For 13 crystals of space group F-43m, the formation energy, density and mean nearest-neighbour distance below were calculated with LDA in VASP. The mean atomic mass follows directly from the formula and is not a calculated value.

```json
[
  {"crystal": "MgGa4CdO8", "formation energy (eV/atom)": -2.254, "mean atomic mass (u)": 38.83, "density (g/cm³)": 6.03, "mean nearest-neighbour distance (Å)": 1.990},
  {"crystal": "NaCaHfNbO6", "formation energy (eV/atom)": -3.259, "mean atomic mass (u)": 43.05, "density (g/cm³)": 5.69, "mean nearest-neighbour distance (Å)": 2.132},
  {"crystal": "KCaHfNbO6", "formation energy (eV/atom)": -3.311, "mean atomic mass (u)": 44.66, "density (g/cm³)": 5.82, "mean nearest-neighbour distance (Å)": 2.141},
  {"crystal": "RbCaHfNbO6", "formation energy (eV/atom)": -3.280, "mean atomic mass (u)": 49.29, "density (g/cm³)": 6.33, "mean nearest-neighbour distance (Å)": 2.151},
  {"crystal": "CsCaHfNbO6", "formation energy (eV/atom)": -3.198, "mean atomic mass (u)": 54.04, "density (g/cm³)": 6.74, "mean nearest-neighbour distance (Å)": 2.170},
  {"crystal": "InCoNiCu", "formation energy (eV/atom)": 0.110, "mean atomic mass (u)": 74.00, "density (g/cm³)": 9.94, "mean nearest-neighbour distance (Å)": 2.523},
  {"crystal": "InCu4Pd", "formation energy (eV/atom)": -0.102, "mean atomic mass (u)": 79.24, "density (g/cm³)": 10.19, "mean nearest-neighbour distance (Å)": 2.526},
  {"crystal": "TaAlCuAg", "formation energy (eV/atom)": 0.183, "mean atomic mass (u)": 94.84, "density (g/cm³)": 10.57, "mean nearest-neighbour distance (Å)": 2.685},
  {"crystal": "Ni2AuBi", "formation energy (eV/atom)": 0.327, "mean atomic mass (u)": 130.83, "density (g/cm³)": 13.83, "mean nearest-neighbour distance (Å)": 2.733},
  {"crystal": "ZrInIr4", "formation energy (eV/atom)": -0.324, "mean atomic mass (u)": 162.49, "density (g/cm³)": 16.43, "mean nearest-neighbour distance (Å)": 2.735},
  {"crystal": "YInAg4", "formation energy (eV/atom)": -0.288, "mean atomic mass (u)": 105.87, "density (g/cm³)": 9.38, "mean nearest-neighbour distance (Å)": 2.864},
  {"crystal": "YInAu4", "formation energy (eV/atom)": -0.475, "mean atomic mass (u)": 165.27, "density (g/cm³)": 14.26, "mean nearest-neighbour distance (Å)": 2.889},
  {"crystal": "YMg4In", "formation energy (eV/atom)": -0.013, "mean atomic mass (u)": 50.16, "density (g/cm³)": 3.58, "mean nearest-neighbour distance (Å)": 3.075}
]
```

The mean nearest-neighbour distance ranges from 1.990 Å for MgGa4CdO8 to 3.075 Å for YMg4In. Where the mean nearest-neighbour distance is larger, the mean atomic mass tends to be higher as well. The tendency does not hold for YMg4In against TaAlCuAg. With a mean nearest-neighbour distance of 3.075 Å against 2.685 Å, YMg4In still has a mean atomic mass of 50.16 u, which is lower than the 94.84 u of TaAlCuAg.